Computed lattice parameter a, minimum direct gap and formation energy of crystals of space group P-6m2 that contain nitrogen

We calculated the lattice parameter a, minimum direct gap and formation energy of 8 crystals of space group P-6m2 that contain nitrogen with LDA. The runs were done in CP2K. The table below collects the results.

```json
[
  {"crystal": "ScAlN2", "a (Å)": 3.49, "minimum direct gap (eV)": 2.017, "formation energy (eV/atom)": -1.8186},
  {"crystal": "Sc3GaN4", "a (Å)": 3.60, "minimum direct gap (eV)": 1.443, "formation energy (eV/atom)": -1.7792},
  {"crystal": "Ga2BrN", "a (Å)": 3.26, "minimum direct gap (eV)": 0.683, "formation energy (eV/atom)": -0.3802},
  {"crystal": "Ga2B2AsN3", "a (Å)": 3.11, "minimum direct gap (eV)": 0.641, "formation energy (eV/atom)": 0.1283},
  {"crystal": "YAlN2", "a (Å)": 3.70, "minimum direct gap (eV)": 0.577, "formation energy (eV/atom)": -1.4394},
  {"crystal": "AlB3P2N2", "a (Å)": 3.02, "minimum direct gap (eV)": 0.556, "formation energy (eV/atom)": -0.2067},
  {"crystal": "B4AsN3", "a (Å)": 2.77, "minimum direct gap (eV)": 0.368, "formation energy (eV/atom)": -0.0246},
  {"crystal": "B4PN3", "a (Å)": 2.70, "minimum direct gap (eV)": 0.345, "formation energy (eV/atom)": -0.4680}
]
```

A larger minimum direct gap usually goes with a larger lattice parameter a in this set. Compare ScAlN2 with YAlN2. The minimum direct gap is larger for ScAlN2 (2.017 eV against 0.577 eV). The lattice parameter a is smaller for ScAlN2 (3.49 Å against 3.70 Å). We separate the 4 crystals that contain boron from the rest. Their mean lattice parameter a is 2.90 Å, against 3.51 Å for the others.